Table of density, Debye temperature and shear modulus for crystals that contain strontium

For 13 crystals that contain strontium, we calculated the density, Debye temperature and shear modulus with rigid-ion Morse, running LAMMPS. Here is what came out. The mean atomic mass in the table follows from the formula alone, so no calculation was needed for it.

```json
[
  {"crystal": "SrMgTi2O6 (Fm-3m)", "mean atomic mass (u)": 30.37, "density (g/cm³)": 4.345, "elastic Debye temperature (K)": 700.2, "shear modulus (GPa)": 99.83},
  {"crystal": "SrCaTi2O6 (P4/mmm)", "mean atomic mass (u)": 31.94, "density (g/cm³)": 4.521, "elastic Debye temperature (K)": 682.7, "shear modulus (GPa)": 99.36},
  {"crystal": "Sr2SiGeO6 (Pmma)", "mean atomic mass (u)": 37.19, "density (g/cm³)": 5.700, "elastic Debye temperature (K)": 627.3, "shear modulus (GPa)": 99.50},
  {"crystal": "SrZrO3 (cubic perovskite)", "mean atomic mass (u)": 45.37, "density (g/cm³)": 5.238, "elastic Debye temperature (K)": 597.7, "shear modulus (GPa)": 100.93},
  {"crystal": "Ba2SrTi3O9 (Cmmm)", "mean atomic mass (u)": 43.32, "density (g/cm³)": 5.721, "elastic Debye temperature (K)": 563.0, "shear modulus (GPa)": 89.33},
  {"crystal": "Sr2ZrSnO6 (Fm-3m)", "mean atomic mass (u)": 48.12, "density (g/cm³)": 5.742, "elastic Debye temperature (K)": 559.1, "shear modulus (GPa)": 94.83},
  {"crystal": "SrZrO3 (Pnma)", "mean atomic mass (u)": 45.37, "density (g/cm³)": 5.371, "elastic Debye temperature (K)": 557.7, "shear modulus (GPa)": 88.66},
  {"crystal": "SrCaSn2O6 (Imm2)", "mean atomic mass (u)": 46.11, "density (g/cm³)": 5.920, "elastic Debye temperature (K)": 535.0, "shear modulus (GPa)": 85.01},
  {"crystal": "SrCaO2 (P4/nmm)", "mean atomic mass (u)": 39.92, "density (g/cm³)": 4.328, "elastic Debye temperature (K)": 454.9, "shear modulus (GPa)": 50.36},
  {"crystal": "Sr6ZrO8 (Fm-3m)", "mean atomic mass (u)": 49.66, "density (g/cm³)": 4.655, "elastic Debye temperature (K)": 373.9, "shear modulus (GPa)": 40.38},
  {"crystal": "Sr4ZrO6 (R-3c)", "mean atomic mass (u)": 48.88, "density (g/cm³)": 4.992, "elastic Debye temperature (K)": 338.4, "shear modulus (GPa)": 33.13},
  {"crystal": "BaSr2O3 (Cmcm)", "mean atomic mass (u)": 60.09, "density (g/cm³)": 5.430, "elastic Debye temperature (K)": 309.4, "shear modulus (GPa)": 32.85},
  {"crystal": "SrO (P6_3/mmc)", "mean atomic mass (u)": 51.81, "density (g/cm³)": 4.100, "elastic Debye temperature (K)": 222.3, "shear modulus (GPa)": 13.61}
]
```

The Debye temperature ranges from 222.3 K for SrO up to 700.2 K for SrMgTi2O6. Where the Debye temperature is higher, the shear modulus is usually higher too. SrCaTi2O6 and SrZrO3 (cubic perovskite) go against this. The Debye temperature of SrCaTi2O6 is higher (682.7 K versus 597.7 K), but its shear modulus, 99.36 GPa, is lower than the 100.93 GPa of SrZrO3 (cubic perovskite). If we take only the 3 crystals that contain titanium, their mean Debye temperature is 648.6 K, while the rest of the table averages 457.6 K.